This entry recorded the density, effective electron mass and minimum direct gap of 6 crystals that contain bromine. All values were calculated at the PBE+D3(BJ) level with ABINIT 10.8.3.

```
crystal          density (g/cm³)  electron mass (mₑ)  minimum direct gap (eV)
As2IBrO2 (P4mm)             5.70                0.27                     1.23
MgB2Br8 (P-3m1)             3.42                0.57                     2.15
Bi2IBrO2 (P4mm)             7.98                0.38                     2.00
Sb2IBrO2 (P4mm)             6.22                0.36                     1.65
BeBrCl (Pbam)               2.79                0.47                     5.98
KBr (rock salt)             2.79                0.38                     4.48
```

The crystals with the higher density generally had the smaller minimum direct gap. An exception was Bi2IBrO2: its density of 7.98 g/cm³ was higher than the 5.70 g/cm³ of As2IBrO2, yet its minimum direct gap, 2.00 eV, was larger than that of As2IBrO2, 1.23 eV.

In the series As2IBrO2 5.70 g/cm³, Sb2IBrO2 6.22 g/cm³, Bi2IBrO2 7.98 g/cm³, each replacement by the next element down the same group raised the density. The 3 crystals that contain oxygen had a mean density of 6.63 g/cm³, the others a mean of 3.00 g/cm³.